## Calculated Fermi velocity, formation energy and volume per atom of crystals that contain tellurium

Table contents: Fermi velocity, formation energy and volume per atom of 9 crystals that contain tellurium, from PBE calculations performed with VASP.

```
crystal     structure  mean Fermi velocity (×10⁵ m/s)  formation energy (eV/atom)  volume per atom (Å³)
YTe       zinc blende                            4.45                      -0.894                 40.44
HgPbTe2          R-3m                            6.15                      -0.177                 32.07
YNbTe2          P-3m1                            2.92                      -0.669                 24.92
AlAuTe2          R-3m                            7.07                      -0.157                 24.58
ZnTe        NiAs type                            5.09                      -0.153                 24.25
GaAgTeSe       P4/mmm                            7.90                      -0.163                 23.30
GaAuTeSe       P4/mmm                           10.00                      -0.167                 23.03
MnZnTeSe         P3m1                            3.52                      -0.225                 22.00
Ni2TeSe         P-6m2                            4.14                      -0.197                 17.07
```

The formation energy of ZnTe, -0.153 eV/atom, is the maximum of the set. The minimum, -0.894 eV/atom, belongs to YTe. The data show a general trend of Fermi velocity rising with formation energy. Compared with GaAuTeSe, ZnTe has a higher formation energy (-0.153 eV/atom against -0.167 eV/atom), while its Fermi velocity is lower (5.09 ×10⁵ m/s against 10.00 ×10⁵ m/s).